This table records the Young's modulus, minimum optical phonon frequency and lattice parameter b calculated for 11 crystals of space group Ama2. UPET was used with PET-OMat-S throughout.

```
crystal  Young's modulus (GPa)  min. optical phonon at Γ (cm⁻¹)   b (Å)
NbV2Al                   63.83                           103.88   6.992
Ti2NiSn                  67.61                            67.77  10.003
NbV2In                   84.37                            77.22   6.879
NbV2Ga                   91.47                            84.11   7.008
Nb2VSn                   97.49                            82.91   7.410
VMnZn                   114.41                            53.40   8.596
HfMnZn                  143.76                            60.06   8.722
Mn2FeGe                 178.75                           123.29   8.754
TaMnZn                  180.61                            56.42   8.476
MnZnW                   205.62                            56.19   8.349
Mn2RuGe                 243.24                           111.50   8.421
```

The highest minimum optical phonon frequency in the table, 123.29 cm⁻¹, was found for Mn2FeGe. The lowest, 53.40 cm⁻¹, was found for VMnZn. The lattice parameters b did not follow the minimum optical phonon frequencies in any clear way. Averaged over the 4 crystals that contain zinc, the minimum optical phonon frequency was 56.52 cm⁻¹. For the rest it was 92.95 cm⁻¹.